## Computed transverse speed of sound and entropy at 298 K for crystals that contain indium

Here we have 8 crystals that contain indium, and for each one the table lists the transverse speed of sound and entropy at 298 K, all calculated with PET-OMAD-S in UPET.

```
crystal     structure  transverse speed of sound (km/s)  entropy at 298 K (J/(K·mol of atoms))
LiIn2Rh       Heusler                              2.11                                     35
In2HgTe4          I-4                              1.46                                     49
Ga2InCu3O6       C2/m                              2.89                                     22
GaInO2           R-3m                              3.30                                     23
Sc6InSnB2       Fm-3m                              3.66                                     29
AlIn2AsP2       I-4m2                              2.62                                     31
VInFe2        Heusler                              2.95                                     28
GaInCu2Se4        I-4                              2.01                                     39
```

As a rough rule in this table, a higher entropy at 298 K goes along with a lower transverse speed of sound, with some exceptions. Take Sc6InSnB2 and Ga2InCu3O6, though. The entropy at 298 K of Sc6InSnB2 is higher, 29 J/(K·mol of atoms) to 22 J/(K·mol of atoms), but its transverse speed of sound, at 3.66 km/s, is higher than the 2.89 km/s of Ga2InCu3O6. If we look down the entropy at 298 K column, In2HgTe4 has the highest entropy at 298 K, 49 J/(K·mol of atoms), while Ga2InCu3O6 has the lowest entropy at 298 K, 22 J/(K·mol of atoms). Whether all of these crystals can be made is not something these calculations show, and some are known only on paper.